### Table of longitudinal speed of sound and Young's modulus for crystals of space group P3m1 that contain oxygen

The table lists the longitudinal speed of sound and Young's modulus of 9 crystals of space group P3m1 that contain oxygen, calculated with MACE-MPA-0+D3(BJ) in MACE. Unlike the other columns, the mean atomic mass is fixed by the formula alone.

```
crystal      mean atomic mass (u)  longitudinal speed of sound (km/s)  Young's modulus (GPa)
Mg3Zn2CdO6                   34.3                                6.11                    101
MgZnCdO3                     41.7                                5.40                     81
YGaO3                        41.3                                5.11                     92
LuYO3                        62.4                                5.47                    153
Ba2SrTi3O9                   43.3                                6.19                    171
Mg3ZnSiGeO8                  26.2                                6.57                    116
Mg3Zn4CdO8                   35.9                                6.02                     99
MgZn4Cd3O8                   46.9                                5.08                     74
La5YO9                       61.8                                4.96                     93
```

Mg3ZnSiGeO8 has the highest longitudinal speed of sound in the table, 6.57 km/s, and La5YO9 the lowest, 4.96 km/s. Sorting by Young's modulus shows a tendency: a higher Young's modulus is usually paired with a higher longitudinal speed of sound. LuYO3 departs from the tendency relative to Mg3Zn2CdO6: a higher Young's modulus (153 GPa against 101 GPa) with a lower longitudinal speed of sound (5.47 km/s against 6.11 km/s). For the 3 crystals that contain yttrium, the mean longitudinal speed of sound is 5.18 km/s, compared with 5.90 km/s for the others.